Calculations with PBEsol in Quantum ESPRESSO 7.5 gave the minimum direct gap and lattice parameter a of 15 crystals of space group I-42m that contain sulfur, which are listed in the table.

```
crystal,minimum direct gap (eV),a (Å)
TaCu3S4,0.71,5.26
NbCu3S4,0.47,5.26
ZnAu2SiS4,0.29,5.29
MgCu2SiS4,1.65,5.37
Li2ZnSnS4,1.75,5.39
HfCu2HgS4,0.78,5.51
InCd2CuS4,0.24,5.63
Ag3AsS4,0.19,5.63
MgCd2HgS4,1.09,5.79
Na3AsS4,2.24,6.26
K3AsS4,2.18,6.82
Na2SrSiS4,3.05,7.09
Na2SrGeS4,2.45,7.16
Na2SrSnS4,2.50,7.29
Na2SrPbS4,1.71,7.36
```

Where the minimum direct gap was larger, the lattice parameter a was mostly larger too. TaCu3S4 and Ag3AsS4 did not fit this. The minimum direct gap of TaCu3S4 was larger (0.71 eV against 0.19 eV), but its lattice parameter a, 5.26 Å, was smaller than the 5.63 Å of Ag3AsS4.